This table gathers calculated product of resistivity and mean free path, Young's modulus and Drude plasma energy for 7 crystals that contain zinc. The calculations were done in the unnamed code with PBEsol.

| crystal | structure | resistivity × mean free path (×10⁻¹⁶ Ω m²) | Young's modulus (GPa) | Drude plasma energy (eV) |
|---|---|---|---|---|
| Y3Zn2Ag | P4/mmm | 17.2 | 87 | 3.176 |
| Ba3ZnO | Pm-3m | 16.0 | 37 | 3.686 |
| Y3Zn2Pd | P4/mmm | 15.9 | 97 | 3.608 |
| BaZn2Ni | R3m | 12.4 | 47 | 4.701 |
| YZn | CsCl type | 10.0 | 89 | 4.168 |
| ZrZn2 | cubic Laves | 9.7 | 152 | 4.048 |
| ZnCu | CsCl type | 7.0 | 102 | 9.762 |

The product of resistivity and mean free path and the Young's modulus mostly move in opposite directions here. The tendency does not hold everywhere. Compare Y3Zn2Ag and Ba3ZnO: the product of resistivity and mean free path is 17.2 ×10⁻¹⁶ Ω m² for Y3Zn2Ag and 16.0 ×10⁻¹⁶ Ω m² for Ba3ZnO, while the Young's modulus is 87 GPa for Y3Zn2Ag and 37 GPa for Ba3ZnO, so the Young's modulus of Y3Zn2Ag is higher.